Table of electron affinity, mean nearest-neighbour distance and ionisation energy for films with (100) faces that contain oxygen

This table gives electron affinity, mean nearest-neighbour distance and ionisation energy for 14 films with (100) faces that contain oxygen, all values calculated with r2SCAN in VASP 6.6.1.

```
crystal,crystal structure,film,electron affinity (eV),mean nearest-neighbour distance (Å),ionisation energy (eV)
MgSb2O6(100),P4_2/mnm,7.0 Å,6.22,1.9473,8.6
ZrGeO4(100),Cmmm,6.5 Å,6.05,1.8852,8.3
HfSnO4(100),Cmmm,6.7 Å,5.67,1.9968,8.0
NaNiO2(100),C2/m,10.0 Å,5.58,1.9739,5.8
SiGeO4(100),Cmmm,12.3 Å,4.82,1.7661,8.4
SiO2(100),C222_1,13.0 Å,4.53,1.5897,7.2
MnSeO3(100),Pnma,12.0 Å,3.84,1.8091,5.8
ZrO2(100),Pca2_1,5.3 Å,3.42,2.0118,7.6
TaAlO4(100),C2/m,5.8 Å,3.13,1.8361,8.0
Hf2N2O(100),C2/m,4.4 Å,3.12,2.0292,5.0
NaNO2(100),Imm2,7.1 Å,3.06,1.5348,5.8
ThSO(100),P4/nmm,3.9 Å,3.06,2.4700,6.8
CaLi2SiO4(100),I-42m,5.0 Å,2.82,1.7717,6.9
CsAuO(100),Cmcm,11.6 Å,1.29,2.3138,2.9
```

The largest electron affinity, 6.22 eV, belongs to MgSb2O6(100), the smallest, 1.29 eV, to CsAuO(100). Crystals with a larger electron affinity generally have a higher ionisation energy. The tendency does not hold for NaNiO2(100) and TaAlO4(100): the electron affinity of NaNiO2(100) is larger (5.58 eV against 3.13 eV), while its ionisation energy is lower (5.8 eV against 8.0 eV). The tendency likewise fails for MnSeO3(100) and CaLi2SiO4(100), since MnSeO3(100) combines the larger electron affinity, 3.84 eV against 2.82 eV, with a lower ionisation energy, 5.8 eV against 6.9 eV.